This step of the workflow collects the shear modulus and electronic permittivity of 8 crystals that contain silver, each calculated with r2SCAN using the unnamed plane-wave code.

```
crystal,shear modulus (GPa),electronic relative permittivity
Ag4Br3Cl (P-43m),1.99,3.9
LiAgCl2 (Pmn2_1),4.63,3.0
KAg2Cl3 (Immm),8.41,3.5
Ag3Br2Cl (P-3m1),9.56,5.0
AgBr (rock salt),10.11,5.2
GaAg2BSe4 (I-4),14.78,8.0
InAgS2 (R-3m),20.21,6.3
Zn2AlAgTe4 (I-42m),21.23,7.8
```

The highest shear modulus in the table belongs to Zn2AlAgTe4 (21.23 GPa), and the lowest to Ag4Br3Cl (1.99 GPa). In this table, a higher shear modulus mostly goes along with a higher electronic permittivity. Ag4Br3Cl and LiAgCl2 are one counterexample. The shear modulus of LiAgCl2 (4.63 GPa) is higher than that of Ag4Br3Cl (1.99 GPa), but the electronic permittivity of LiAgCl2 (3.0) is lower than that of Ag4Br3Cl (3.9). Among the crystals, 4 contain chlorine. Their mean shear modulus is 6.15 GPa, compared with 16.58 GPa for the remaining ones.